For 13 crystals of space group Cm, PET-OMAD-S calculations in UPET 0.3.1 yield the minimum optical phonon frequency, volume per atom and maximum zone-centre phonon frequency without LO shift shown in the table.

```
crystal,min. optical phonon at Γ (cm⁻¹),volume per atom (Å³),"max. phonon at Γ, no LO shift (cm⁻¹)"
CrW3O12,-59.13,13.6,1022.52
Y2AlIn3N6,-96.29,12.6,634.55
Cd5SeS4,38.26,25.4,288.60
Al8In2Sb5P5,35.31,25.2,417.35
Na2MgSnSe3S,46.44,28.6,322.94
Al7InAs3P5,52.36,21.9,444.04
Ti4Mo4C5,170.89,11.8,752.83
TaNb3Bi2As2,79.20,19.8,276.56
AlGaPN,84.52,15.0,571.11
AlB5As2N4,56.02,12.0,1449.34
CdPb4Te2Se3,34.40,29.0,146.06
W3Mo5N8,-68.15,9.9,644.65
In2Ag2Sb,47.52,21.9,138.83
```

CdPb4Te2Se3 tops the table in volume per atom with 29.0 Å³. W3Mo5N8 sits at the bottom with 9.9 Å³. The maximum zone-centre phonon frequency without LO shift and the volume per atom mostly move in opposite directions across the table.

Compare Na2MgSnSe3S and In2Ag2Sb. The maximum zone-centre phonon frequency without LO shift of Na2MgSnSe3S is higher, 322.94 cm⁻¹ against 138.83 cm⁻¹, yet its volume per atom of 28.6 Å³ is larger than the 21.9 Å³ of In2Ag2Sb. Averaged over the 3 crystals that contain selenium, the volume per atom is 27.7 Å³. The other crystals average 16.4 Å³. A negative frequency in the phonon table stands for an imaginary frequency. An imaginary mode means the structure is not stable in this form.